### Computed density and elastic constant C12 across crystals of the CsCl type

Below are the density and elastic constant C12 of 15 crystals of the CsCl type. All values come from PET-OMAD-S calculations run in UPET 0.3.1.

```
crystal,density (g/cm³),C12 (GPa)
YAl,4.25,50.60
RbI,4.28,5.70
LaMg,4.51,33.81
LiAg,6.35,46.01
BeNi,6.51,148.71
TiNi,6.75,152.69
TiFe,6.94,107.74
LaCd,7.19,49.44
ZrRu,9.48,109.81
RuGe,10.72,136.78
CuPd,10.87,159.44
CdPd,10.98,137.80
AlPt,12.88,193.54
AlOs,13.46,186.47
TaCu,13.89,205.88
```

The highest elastic constant C12 in the table belongs to TaCu, at 205.88 GPa, and the lowest to RbI, at 5.70 GPa. In general, the elastic constant C12 is higher where the density is higher, with some exceptions.

The trend does not hold for LaCd and BeNi. Although LaCd has the higher density (7.19 g/cm³ against 6.51 g/cm³), its elastic constant C12 is lower: 49.44 GPa against 148.71 GPa. Another exception concerns ZrRu and TiNi. With 9.48 g/cm³ against 6.75 g/cm³, ZrRu has the higher density of the two, but its elastic constant C12 (109.81 GPa) is lower than that of TiNi (152.69 GPa).